The band gap and mean nearest-neighbour distance of crystals that contain oxygen

Calculations with revPBE in SIESTA 5.4.2 have given us the band gap and mean nearest-neighbour distance of 10 crystals that contain oxygen, which are set out in the table below.

| crystal | band gap (eV) | mean nearest-neighbour distance (Å) |
|---|---|---|
| LiTaO3 (R-3) | 4.5 | 1.9810 |
| ZrO2 (P4_2/nmc) | 3.9 | 2.0886 |
| Si2SnO6 (C222) | 3.1 | 1.6748 |
| TiO2 (Pnma) | 3.0 | 1.8467 |
| KCO2 (Pbam) | 2.8 | 1.6878 |
| LaNbO4 (P-4m2) | 1.3 | 2.1754 |
| Cd3HgO4 (Pm-3m) | 0.0 | 2.4269 |
| BaTaO3 (cubic perovskite) | 0.0 | 2.2425 |
| Ca2NbRuO6 (I4/m) | 0.0 | 2.0979 |
| HgO (rock salt) | 0.0 | 2.4779 |

The table suggests that a larger band gap goes, more often than not, with a smaller mean nearest-neighbour distance. The comparison between ZrO2 and KCO2 runs the other way. Although the band gap of ZrO2 is larger, at 3.9 eV against 2.8 eV, its mean nearest-neighbour distance is larger, at 2.0886 Å against 1.6878 Å.